## Lattice parameter c and c-axis product of resistivity and mean free path for a set of crystals of the NiAs type

Below are 10 crystals of the NiAs type with their lattice parameter c and c-axis product of resistivity and mean free path. The values come from r2SCAN calculations run in the unnamed plane-wave code.

```
crystal  c (Å)  c-axis product of resistivity and mean free path (×10⁻¹⁶ Ω m²)
ZnCu     8.317                                                            7.68
PtTe     5.611                                                            5.86
PtSn     5.469                                                           16.21
CoTe     5.326                                                            9.66
HfS      7.052                                                           23.33
ZrS      7.070                                                           20.35
NiSn     5.043                                                           14.16
NbS      6.626                                                            8.72
IrSn     5.636                                                           14.68
TiS      6.413                                                           14.69
```

Sorted by lattice parameter c, the crystals show no orderly pattern in their c-axis products of resistivity and mean free path. The c-axis product of resistivity and mean free path is largest for HfS, at 23.33 ×10⁻¹⁶ Ω m², and smallest for PtTe, at 5.86 ×10⁻¹⁶ Ω m². Down the group, the c-axis product of resistivity and mean free path rises at each step: TiS 14.69 ×10⁻¹⁶ Ω m², ZrS 20.35 ×10⁻¹⁶ Ω m², HfS 23.33 ×10⁻¹⁶ Ω m². PtTe and IrSn have nearly the same lattice parameter c, 5.611 Å and 5.636 Å, but clearly different c-axis products of resistivity and mean free path: 5.86 ×10⁻¹⁶ Ω m² and 14.68 ×10⁻¹⁶ Ω m².